The table that follows reports the outward shift of the neighbours and maximum shift of a host atom of 11 tellurium vacancies, each calculated with MACE-MPA-0+D3(BJ) in MACE 0.3.16.

| crystal | crystal structure | defect | mean outward shift of neighbours (Å) | max. shift of a host atom (Å) |
|---|---|---|---|---|
| Sb2TeSe2 | R3m | Te vacancy, +3% biaxial strain in the (0001) plane, cell of 34 atoms | 0.0 | 0.27 |
| Sb2Te2Se | R-3m | Te vacancy, cell of 34 atoms | 0.0 | 0.22 |
| BiSbTe2Se | – | Te vacancy (next to 2 Bi and 1 Sb), sheet, cell of 19 atoms | -0.1 | 0.22 |
| Sb2Te3 | R-3m | Te vacancy (6-fold site), cell of 34 atoms | -0.1 | 0.15 |
| Bi3SbTe4S2 | R3m | Te vacancy (next to 6 Bi), cell of 29 atoms | -0.1 | 0.26 |
| WTeS | P-6m2 | Te vacancy, cell of 23 atoms | -0.2 | 0.24 |
| Zn6Te2Se3S | P3m1 | Te vacancy (site 1 of 2), cell of 35 atoms | -0.3 | 0.81 |
| Zn3HgTe2Se2 | Pmm2 | Te vacancy (next to 2 Hg and 2 Zn), cell of 31 atoms | -0.3 | 1.01 |
| Ga2In2TeSe3 | P3m1 | Te vacancy, cell of 31 atoms | -0.4 | 0.46 |
| Ga2TeSe | P3m1 | Te vacancy (site 2 of 2), cell of 31 atoms | -0.5 | 0.48 |
| Mg2Cd2Te3S | Pmm2 | Te vacancy (site 2 of 2), cell of 31 atoms | -0.6 | 0.98 |

Crystals with a larger outward shift of the neighbours tend to have a smaller maximum shift of a host atom. The trend does not hold for the Te vacancy in Sb2TeSe2 and the Te vacancy in BiSbTe2Se. Although the outward shift of the neighbours of the Te vacancy in Sb2TeSe2, 0.0 Å, is larger than that of the Te vacancy in BiSbTe2Se, -0.1 Å, its maximum shift of a host atom is larger, at 0.27 Å against 0.22 Å. The largest maximum shift of a host atom in the table belongs to the Te vacancy in Zn3HgTe2Se2 (1.01 Å), and the smallest belongs to the Te vacancy in Sb2Te3 (0.15 Å).